The ionisation energy, minimum direct gap and surface energy relative to the bulk and H2 of 6 films with (001) faces that contain silicon are given below. Each value is a calculated result. The calculations used PBE in VASP.

| crystal | crystal structure | film | ionisation energy (eV) | minimum direct gap (eV) | surface energy against bulk and H2 (J/m²) |
|---|---|---|---|---|---|
| SiGe(001) | Pnma | 6.8 Å, H-capped | 4.6 | 0.96 | 0.20 |
| Si3Ge(001) | C2/m | 13.4 Å, H-capped | 4.7 | 1.16 | 0.46 |
| SiGe2(001) | Cmcm | 6.6 Å, H-capped | 4.6 | 0.79 | 0.20 |
| Si(001) | diamond | 16.3 Å, H-capped | 4.9 | 0.94 | 0.47 |
| SiGe2Sn(001) | C2/m | 7.1 Å, H-capped | 4.7 | 0.96 | 0.47 |
| Si2Ge(001) | C2/m | 22.5 Å, H-capped | 4.4 | 0.54 | 0.35 |

The ionisation energy mostly grows with the surface energy relative to the bulk and H2. A few crystals may break this pattern. Si2Ge(001) and SiGe(001) go against this tendency. Si2Ge(001) has the higher surface energy relative to the bulk and H2, 0.35 J/m² against 0.20 J/m². Yet its ionisation energy is lower, 4.4 eV against 4.6 eV.